For a first look at films that contain bismuth, the table shows the surface energy and mean nearest-neighbour distance of 8 of them, as calculated with SevenNet-l3i5 in SevenNet.

| crystal | crystal structure | film | surface energy (J/m²) | mean nearest-neighbour distance (Å) |
|---|---|---|---|---|
| CsNa2Bi(110) | Heusler | 8.6 Å | 0.1 | 3.4550 |
| TlBiSeS(100) | C2/m | 7.5 Å | 0.1 | 2.9326 |
| InBi(100) | P4/nmm | 9.9 Å | 0.3 | 3.1624 |
| Li5Bi(10-10) | R32 | 7.6 Å | 0.3 | 2.8367 |
| Bi2O3(100) | P2_1/c | 10.8 Å | 0.4 | 2.1912 |
| NiBi(11-20) | NiAs type | 4.1 Å | 0.4 | 2.6435 |
| Bi4PClO4(010) | C2/m | 5.8 Å | 0.4 | 2.3323 |
| GaBiTeO6(11-20) | P312 | 7.8 Å | 1.0 | 1.9520 |

The largest mean nearest-neighbour distance belongs to CsNa2Bi(110) (3.4550 Å), and the smallest to GaBiTeO6(11-20) (1.9520 Å). Crystals with a higher surface energy mostly have a smaller mean nearest-neighbour distance. The trend is not followed by InBi(100) and TlBiSeS(100). The surface energy of InBi(100) is higher (0.3 J/m², against 0.1 J/m² for TlBiSeS(100)), while the mean nearest-neighbour distance of InBi(100), at 3.1624 Å, is larger than the 2.9326 Å of TlBiSeS(100).